The table lists shear modulus, mean nearest-neighbour distance, bulk modulus and transverse speed of sound for 7 crystals that contain tungsten. All values were calculated with SevenNet-0 in SevenNet.

```
crystal          shear modulus (GPa)  mean nearest-neighbour distance (Å)  bulk modulus (GPa)  transverse speed of sound (km/s)
Nb2WCN2 (P3m1)                   120                                2.216              268.19                              3.43
ZrHf3WMoN6 (R3)                  101                                2.224              252.98                              2.88
TiWC2 (P4/mmm)                    93                                2.121              342.56                              3.00
ThWB4 (Cmmm)                      72                                2.059              189.92                              2.55
Hf3WO8 (P1)                       66                                2.081              155.26                              2.57
CrCo10W (Cm)                      59                                2.458              171.97                              2.40
NbW2Mo (P2/m)                     42                                2.748              262.43                              1.73
```

The shear modulus and the transverse speed of sound tend to rise together. Crystals with a higher shear modulus mostly have a higher transverse speed of sound. Not every pair fits. For ZrHf3WMoN6, the shear modulus is 101 GPa, higher than the 93 GPa of TiWC2. Its transverse speed of sound of 2.88 km/s is lower than the 3.00 km/s of TiWC2. The highest transverse speed of sound belongs to Nb2WCN2, at 3.43 km/s. The lowest belongs to NbW2Mo, at 1.73 km/s.